Table of Young's modulus, transverse speed of sound and Poisson's ratio for crystals of space group C2/m

I used LAMMPS with EAM to calculate the Young's modulus, transverse speed of sound and Poisson's ratio for 11 crystals of space group C2/m. The table gives the values I obtained. Unlike the other columns, the mean atomic mass comes from the formula and not from the calculations.

| crystal | mean atomic mass (u) | Young's modulus (GPa) | transverse speed of sound (km/s) | Poisson's ratio |
|---|---|---|---|---|
| Fe3Ni2Pt | 80.00 | 127.2 | 2.0 | 0.3690 |
| Fe3Ni2Pd | 65.22 | 121.7 | 2.2 | 0.3633 |
| Al4Ni3 | 40.57 | 114.2 | 2.9 | 0.3586 |
| Ag3W5 | 155.35 | 233.3 | 2.4 | 0.3399 |
| Ta4Co7Cu | 99.99 | 185.7 | 2.3 | 0.3347 |
| Fe2CoNi4Pd | 63.98 | 155.6 | 2.5 | 0.3270 |
| FeNi2Mo2 | 73.03 | 171.7 | 2.7 | 0.3118 |
| TaW2Mo2 | 148.11 | 319.3 | 2.8 | 0.2998 |
| TaW2Mo | 161.15 | 318.7 | 2.7 | 0.2996 |
| WMo6 | 108.51 | 335.4 | 3.4 | 0.2982 |
| TaW6 | 183.43 | 365.6 | 2.7 | 0.2888 |

Of all the crystals in the table, Fe3Ni2Pt has the highest Poisson's ratio (0.3690) and TaW6 the lowest (0.2888). In general I found that a higher Young's modulus goes together with a lower Poisson's ratio, but not in every case. For Fe3Ni2Pt and Al4Ni3, the relation is reversed. The Young's modulus of Fe3Ni2Pt is higher (127.2 GPa against 114.2 GPa), but its Poisson's ratio is higher (0.3690 against 0.3586). Ag3W5 is another exception: its Young's modulus is higher than that of Fe2CoNi4Pd (233.3 GPa against 155.6 GPa), but its Poisson's ratio is higher (0.3399 against 0.3270). If I only take the 5 crystals that contain tungsten, the mean Poisson's ratio is 0.3053. The other crystals give a mean of 0.3441.